For 10 crystals of space group C222 that contain copper we calculated the mean nearest-neighbour distance, density and formation energy with PET-OMAD-S, using UPET. The results are collected in the table below. The mean atomic mass in the table is not a calculated result. It follows directly from the formula.

| crystal | mean nearest-neighbour distance (Å) | density (g/cm³) | formation energy (eV/atom) | mean atomic mass (u) |
|---|---|---|---|---|
| Mg3CuAg4 | 2.761 | 7.1 | -0.14 | 71.0 |
| Mg3Cu2Ag3 | 2.743 | 6.8 | -0.10 | 65.5 |
| Mg3Cu3Ag2 | 2.696 | 6.5 | -0.06 | 59.9 |
| Mg3Cu5 | 2.612 | 5.9 | -0.01 | 48.8 |
| Al8Cu3Pt | 2.531 | 5.6 | -0.31 | 50.1 |
| Al8Cu3Ir | 2.529 | 5.6 | -0.30 | 49.9 |
| Sc4Cu2AsPSe4 | 2.480 | 4.1 | -0.93 | 60.7 |
| In4Cu2AsPSe4 | 2.476 | 5.6 | -0.33 | 84.0 |
| Al4Cu2AsPSe4 | 2.378 | 4.3 | -0.56 | 54.7 |
| Ga4Cu2AsPSe4 | 2.370 | 5.3 | -0.42 | 69.0 |

The mean nearest-neighbour distance spans a range from 2.370 Å for Ga4Cu2AsPSe4 up to 2.761 Å for Mg3CuAg4. The table shows a positive tendency between density and mean nearest-neighbour distance. A higher density mostly comes with a larger mean nearest-neighbour distance. When Ga4Cu2AsPSe4 and Sc4Cu2AsPSe4 are compared, the tendency is reversed: Ga4Cu2AsPSe4 has the higher density, 5.3 g/cm³ against 4.1 g/cm³, yet its mean nearest-neighbour distance is smaller, 2.370 Å against 2.480 Å. The series Al4Cu2AsPSe4 2.378 Å, Ga4Cu2AsPSe4 2.370 Å, In4Cu2AsPSe4 2.476 Å replaces a single element by the next one down its group, yet the mean nearest-neighbour distance goes up at some steps and down at others.